# Table of volume per atom, effective hole mass and minimum direct gap for a set of crystals that contain sodium

The table below lists the volume per atom, effective hole mass and minimum direct gap of 7 crystals that contain sodium, as calculated with LAK in VASP 6.6.1. Unlike the other columns, the mean atomic mass was not calculated but derived from the formula.

```
crystal   structure  volume per atom (Å³)  mean atomic mass (u)  hole mass (mₑ)  minimum direct gap (eV)
Cs2NaI3       P-3m1                  49.4                   112            1.40                    4.029
NaAgS        I4/mmm                  28.2                    54            1.20                    2.878
Na3SbS4       I-43m                  23.5                    40            1.07                    2.732
NaPCO           R3m                  19.6                    20            1.19                    3.362
NaAgO        I4/mmm                  17.7                    49            2.87                    1.746
NaGeNO          R3m                  17.7                    31            1.44                    0.894
Na2WSnO6        R-3                  11.8                    44            3.54                    3.604
```

- The table shows a tendency for the effective hole mass to decrease as the volume per atom increases, though not without exceptions.
- This does not hold for Cs2NaI3 and Na3SbS4. The volume per atom is 49.4 Å³ for Cs2NaI3 and 23.5 Å³ for Na3SbS4, while the effective hole mass is 1.40 mₑ and 1.07 mₑ, so the effective hole mass of Cs2NaI3 is larger.
- The largest volume per atom in the table belongs to Cs2NaI3 (49.4 Å³), the smallest to Na2WSnO6 (11.8 Å³).
- The 4 crystals that contain oxygen have a mean volume per atom of 16.7 Å³, compared with 33.7 Å³ for the others.